The following table holds calculated values. It gives the band gaps for 10 crystals of three elements. The calculations used RS-DDH in VASP. The crystal structures had been relaxed beforehand with a different method, HSE06. The mean atomic mass is not a result of the calculations. It follows from the formula of each crystal.

\begin{tabular}{lrr}
\hline
crystal & mean atomic mass (u) & band gap (eV) \\
\hline
Al3GaP4 (Amm2) & 34 & 2.2 \\
MgSnO3 (R-3) & 38 & 5.6 \\
AlCuS2 (I-42d) & 39 & 3.3 \\
Al3InP4 (Amm2) & 40 & 2.0 \\
ZrSnO4 (P-4m2) & 46 & 3.7 \\
SrSnO3 (Imma) & 51 & 4.0 \\
LaYO3 (cubic perovskite) & 55 & 3.6 \\
LaInO3 (cubic perovskite) & 60 & 3.5 \\
PbTiO3 (P4mm) & 61 & 3.2 \\
AlAuS2 (I-42d) & 72 & 1.9 \\
\hline
\end{tabular}

Knowing the mean atomic mass of a crystal here says little about its band gap. No crystal in the table has a band gap above that of MgSnO3, which is 5.6 eV. None has a band gap below that of AlAuS2, which is 1.9 eV. The mean band gap is 4.4 eV for the 3 crystals that contain tin. It is 2.8 eV for all other crystals.